**Calculated ionisation energy, electron affinity and minimum direct gap across sheets that contain sulfur**

The table below collects the calculated ionisation energy, electron affinity and minimum direct gap of 7 sheets that contain sulfur, obtained with r2SCAN in VASP. The crystal structures had been relaxed with PBE+D3(BJ) before these calculations.

| crystal | form | ionisation energy (eV) | electron affinity (eV) | minimum direct gap (eV) |
|---|---|---|---|---|
| ZrS2 | parallel, S over a deeper S | 6.69 | 5.4 | 1.975 |
| InS | turned 180°, S over a hollow | 6.34 | 4.5 | 1.831 |
| HfS3 | 2 layers | 6.19 | 4.8 | 1.500 |
| GaS | 3 layers | 6.08 | 3.9 | 2.423 |
| GeS2 | 2 layers | 5.90 | 4.2 | 1.931 |
| Ga2SeS | 2 layers | 5.85 | 3.7 | 2.279 |
| WS2 | 3 layers | 5.29 | 4.0 | 1.989 |

At the top of the range in electron affinity stands ZrS2 with 5.4 eV, while Ga2SeS, with 3.7 eV, sits at the bottom. In general, a higher ionisation energy goes together with a larger electron affinity, though not in every case. An exception appears with InS and HfS3. Although InS has the higher ionisation energy (6.34 eV against 6.19 eV), its electron affinity of 4.5 eV is smaller than the 4.8 eV of HfS3.